For 9 crystals of space group P1 that contain oxygen I computed lattice parameter a, density and effective electron mass at the PBEsol level in GPAW. The table gives the values.

```
crystal       a (Å)  density (g/cm³)  electron mass (mₑ)
SiGeO4       4.9894              2.5                0.60
Ge2SnS5O     5.5323              3.6                0.38
SiGeSnO6     4.8891              4.0                0.47
Ge2SnS2O4    4.9050              4.1                0.32
YScSiGeO7    4.8049              4.1                0.53
TeH2O3       4.6188              4.5                0.86
ScInSiGeO7   4.8564              4.6                0.42
SiGe2PbN4O2  5.1972              5.3                0.43
MgZnCd2O4    5.8457              5.7                0.12
```

The largest lattice parameter a in the table belongs to MgZnCd2O4 (5.8457 Å), the smallest to TeH2O3 (4.6188 Å). In most cases a larger lattice parameter a goes along with a smaller effective electron mass. SiGeO4 and ScInSiGeO7 are an exception. SiGeO4 has the larger lattice parameter a (4.9894 Å against 4.8564 Å). Yet its effective electron mass is larger, at 0.60 mₑ against 0.42 mₑ.